For 7 point defects in crystals that contain selenium, the maximum atomic spin moment and gap between filled and empty levels given in the table were obtained from HSEsol calculations performed with VASP. All calculations were carried out on structures that had been relaxed beforehand using PBE+D3(BJ).

```
crystal       crystal structure                                                                                         defect  max. spin moment of an atom (μB)  gap between filled and empty levels (eV)
W2Mo2TeSe7                 P3m1                                                    Mo vacancy (next to 6 Se), cell of 35 atoms                             0.001                                      0.00
Al2SeS                    P-6m2  Al vacancy (next to 1 Al and 3 S), +1.5% biaxial strain in the (0001) plane, cell of 31 atoms                             0.068                                      0.14
Sn2SeS3                    P3m1                             As-doped, +1% biaxial strain in the (0001) plane, cell of 24 atoms                             0.236                                      0.20
Al2Se2BrCl                 Pmm2  Al vacancy (next to 2 Cl and 4 Se), −1.2% biaxial strain in the (001) plane, cell of 23 atoms                             0.282                                      0.67
Sb2SeSI2                 Pmn2_1                                                                     Si-doped, cell of 24 atoms                             0.227                                      0.88
Cu3BiSe2ClO8               Pmmn                                                     Cu vacancy (site 1 of 2), cell of 29 atoms                             0.716                                      1.07
SiSeS                      Pban                                                                     As-doped, cell of 48 atoms                             0.351                                      1.46
```

The maximum atomic spin moment is largest for the Cu vacancy in Cu3BiSe2ClO8 (0.716 μB) and smallest for the Mo vacancy in W2Mo2TeSe7 (0.001 μB). A larger maximum atomic spin moment is mostly found in crystals whose gap between filled and empty levels is also larger. This trend does not hold for every pair, however. Of Si-doped Sb2SeSI2 and As-doped Sn2SeS3, Si-doped Sb2SeSI2 has the larger gap between filled and empty levels (0.88 eV against 0.20 eV), yet its maximum atomic spin moment (0.227 μB) is smaller than that of As-doped Sn2SeS3 (0.236 μB).